Here are 8 crystals of two elements, with their net spin moment per atom and density of states near the Fermi level as calculated with RPBE using SIESTA 5.4.2.

| crystal | net moment per atom (μB) | DOS within 0.2 eV of the Fermi level (states/eV per atom) |
|---|---|---|
| NbNi3 (Cu3Au type) | 0.170 | 1.65 |
| LaCo5 (P6/mmm) | 1.196 | 1.64 |
| FePt (CsCl type) | 1.757 | 1.37 |
| CoF3 (R-3c) | 0.973 | 1.09 |
| VO (rock salt) | 1.290 | 1.02 |
| LaNi5 (P6/mmm) | 0.251 | 0.99 |
| FeCo (CsCl type) | 2.307 | 0.61 |
| CrAu4 (I4/m) | 0.816 | 0.42 |

In this table, density of states near the Fermi level and net spin moment per atom show no clear relation to each other.